### Crystals that contain silicon: band gaps

We calculated the band gaps of 13 crystals that contain silicon with GLLB-SC, using GPAW 26.7.0. The table collects the results. The crystal structures were relaxed beforehand with LDA, a different method from the one used here. Mean atomic mass comes straight from the formula, not from the calculations.

| crystal | band gap (eV) | mean atomic mass (u) |
|---|---|---|
| Si2Ge3Sn (Imm2) | 0.51 | 65 |
| SiGe3 (P6_3mc) | 0.54 | 61 |
| Si2GeN4 (R3m) | 4.61 | 26 |
| Ge2SiN4 (Pm) | 4.97 | 33 |
| Hf2TiSiO8 (I-4m2) | 6.50 | 47 |
| Si2SnO6 (C2) | 6.55 | 30 |
| TiSi2O6 (C222) | 6.97 | 22 |
| Si3N4 (P6_3/m) | 7.41 | 20 |
| Mg2SiGeO6 (R3) | 7.99 | 25 |
| Si2GeO6 (C222) | 8.28 | 25 |
| SiO2 (P3_121) | 9.97 | 20 |
| Si2CO6 (C2) | 10.33 | 18 |
| K2SiF6 (Fm-3m) | 14.04 | 24 |

Crystals with a larger band gap mostly have a lower mean atomic mass. TiSi2O6 and Si2GeO6 are one counterexample. The band gap of Si2GeO6 (8.28 eV) is larger than that of TiSi2O6 (6.97 eV), but the mean atomic mass of Si2GeO6 (25 u) is higher than that of TiSi2O6 (22 u).

Averaged over the 6 crystals that contain germanium, the band gap is 4.48 eV. Over the remaining ones it is 8.82 eV. The band gap ranges from 0.51 eV for Si2Ge3Sn up to 14.04 eV for K2SiF6.